Minimum direct gaps of crystals that contain oxygen

For 10 crystals that contain oxygen, minimum direct gaps were computed. The method was PBEsol+U, and the program was VASP 6.6.1. The table shows the results. These calculations start from structures relaxed with another method, PBEsol. The mean atomic mass is not a calculated result. It follows from the formula. The calculations say nothing about whether each crystal can be made. Some of them exist only on paper.

| crystal | structure | mean atomic mass (u) | minimum direct gap (eV) |
|---|---|---|---|
| B2AsPO8 | I-4 | 21.29 | 4.838 |
| Y2Ti2O7 | Fd-3m | 35.05 | 3.530 |
| Sr2HfTiO6 | I4/m | 49.76 | 3.200 |
| HfSnO4 | P2_1/m | 60.20 | 3.037 |
| MoPb2O5 | C2/m | 73.79 | 3.025 |
| Sr2ScNbO6 | P4/mmm | 40.91 | 2.456 |
| CaMg2Hg3O6 | C2/m | 65.54 | 2.330 |
| TiSnPb2O6 | P4mm | 67.70 | 2.272 |
| TiO2 | P4_2/mnm | 26.62 | 2.216 |
| VInO4 | Cmmm | 38.29 | 0.894 |

Here the mean atomic mass says little about the minimum direct gap. No clear trend is seen. B2AsPO8 has the largest minimum direct gap in the table, 4.838 eV. The smallest minimum direct gap belongs to VInO4, with 0.894 eV.